We calculate the ionisation energy, electron affinity and band gap of 9 films with (11-20) faces with WC, using SIESTA, and collect the results in the table below. A relaxation with r2SCAN provides the crystal structures used here.

```
crystal            crystal structure    film  ionisation energy (eV)  electron affinity (eV)  band gap (eV)
GeSn4Te4Se(11-20)                R3m   8.7 Å                   4.674                   3.934           0.74
TiSiC2(11-20)                   P3m1   4.9 Å                   3.961                   3.585           0.38
Zn5Te4Se(11-20)                  R3m   6.4 Å                   5.378                   3.580           1.80
GaAlN2(11-20)                   P3m1   4.7 Å                   5.409                   3.806           1.60
BaS(11-20)                 NiAs type   4.4 Å                   4.362                   2.148           2.21
MgZn4Te5(11-20)                  R3m   4.3 Å                   5.515                   3.199           2.32
AlGa2As3(11-20)                 P3m1   6.0 Å                   5.110                   4.792           0.32
YAlO3(11-20)                    R-3c  10.6 Å                   6.466                   2.320           4.15
SrCuAs(11-20)               P6_3/mmc   8.4 Å                   3.100                   2.401           0.70
```

The electron affinity mostly decreases as the band gap increases: a larger band gap usually comes with a smaller electron affinity. GeSn4Te4Se(11-20) departs from this trend: its band gap is larger than that of TiSiC2(11-20) (0.74 eV against 0.38 eV), yet its electron affinity is larger (3.934 eV against 3.585 eV).

Another exception involves Zn5Te4Se(11-20) and SrCuAs(11-20). The band gap of Zn5Te4Se(11-20) is larger, at 1.80 eV compared with 0.70 eV, but its electron affinity of 3.580 eV is larger than the 2.401 eV of SrCuAs(11-20). With 4.792 eV, AlGa2As3(11-20) tops the table in electron affinity, and BaS(11-20) comes last with 2.148 eV.